The values in the table were obtained from WC calculations in GPAW and cover the minimum direct gap and mean nearest-neighbour distance of 8 crystals of space group P-3m1.

```
crystal   minimum direct gap (eV)  mean nearest-neighbour distance (Å)
Ca2MgSe3                     2.71                                2.845
Sr3SeS2                      2.65                                3.014
La2SeO2                      2.47                                2.537
Ca2MgTe3                     2.40                                3.059
Lu2SeO2                      2.05                                2.353
BaMg2P2                      1.67                                2.750
Mg3Sb2                       1.12                                2.871
Mg3As2                       0.91                                2.668
```

The minimum direct gap did not follow the mean nearest-neighbour distance in any clear way across these crystals. For Ca2MgSe3 and Mg3Sb2, the mean nearest-neighbour distance was almost the same (2.845 Å and 2.871 Å), while the minimum direct gap was clearly different (2.71 eV and 1.12 eV).